# Volume per atom and Young's modulus of crystals of space group P4/mmm, as calculated

Let's start with the table. It holds the volume per atom and Young's modulus of 13 crystals of space group P4/mmm, all computed with PET-OMAD-S in UPET 0.3.1.

\begin{tabular}{lrr}
\hline
crystal & volume per atom (Å³) & Young's modulus (GPa) \\
\hline
NbVC2 & 10.01 & 393 \\
ZrTaCN & 11.36 & 359 \\
CuRh & 12.54 & 194 \\
CaCdO2 & 13.21 & 163 \\
Ti2BeRu & 13.51 & 168 \\
VPd & 13.60 & 297 \\
LiZnPt6 & 14.24 & 226 \\
GaPt6As & 15.03 & 142 \\
ScZrRu2 & 16.28 & 187 \\
Sc2GaCu & 17.46 & 107 \\
Li2MgBi & 20.50 & 65 \\
SrCaS2 & 24.60 & 88 \\
Sr2CaBiN & 26.04 & 93 \\
\hline
\end{tabular}

The volume per atom and the Young's modulus mostly pull in opposite directions here. Where the volume per atom is larger, the Young's modulus is usually lower. Not every pair fits. For LiZnPt6 the volume per atom is 14.24 Å³ and for CaCdO2 it is 13.21 Å³, so LiZnPt6 is ahead there. Its Young's modulus, however, is higher: 226 GPa for LiZnPt6, 163 GPa for CaCdO2.